Listed are 8 crystals that contain magnesium with their formation energy, bulk modulus and shear modulus, as calculated with PET-OMat-S in UPET.

```
crystal             formation energy (eV/atom)  bulk modulus (GPa)  shear modulus (GPa)
Mg2ZnN2 (I4/mmm)                        -0.517              107.46                59.46
Ca2MgHgPd (Imm2)                        -0.532               42.40                15.18
Mg6CdTe4Se3 (R3m)                       -0.953               37.57                13.21
MgZn4Se5 (R3m)                          -0.812               53.03                24.28
MgZn5Te3Se3 (P3m1)                      -0.655               45.03                20.21
Mg5Zn3SeS7 (P3m1)                       -1.158               57.60                21.76
MgVAsP (P-3m1)                          -0.420               88.28                38.23
MgMn6InC2 (Fm-3m)                       -0.057              113.56                64.55
```

- Crystals with a higher formation energy mostly have a higher shear modulus.
- The trend does not hold for Ca2MgHgPd and MgZn4Se5. With -0.532 eV/atom against -0.812 eV/atom, the formation energy of Ca2MgHgPd is higher, while its shear modulus, 15.18 GPa against 24.28 GPa, is lower.
- Averaged over the 4 crystals that contain selenium, the formation energy is -0.894 eV/atom. For the rest it is -0.382 eV/atom.